Single layers: calculated mean nearest-neighbour distance and work function

The table below lists the mean nearest-neighbour distance and work function of 16 single layers. All values were calculated with PBE in SIESTA.

```
crystal       mean nearest-neighbour distance (Å)  work function (eV)
CuO                                         1.963               4.889
LaCBr                                       2.310               4.693
VSnSe3S                                     2.498               5.447
Ta2SeS3                                     2.503               5.801
Nb2SnS6                                     2.527               5.531
Ta4Se5S3                                    2.537               5.632
NbSeS                                       2.538               5.725
Nb2Se3S                                     2.552               5.641
NbWSe4                                      2.589               5.397
ZrSnSe3S                                    2.641               5.847
TaNbTe2Se2                                  2.700               5.205
Hf3SnSe8                                    2.707               5.795
ZrHf2Sn3Se12                                2.719               5.949
NbWTe4                                      2.783               4.896
HfWTe4                                      2.818               5.032
NbTe2                                       2.841               4.977
```

No clear trend links the mean nearest-neighbour distance to the work function in this table. The work function hardly distinguishes CuO (4.889 eV) from NbWTe4 (4.896 eV), but the mean nearest-neighbour distance does: 1.963 Å against 2.783 Å.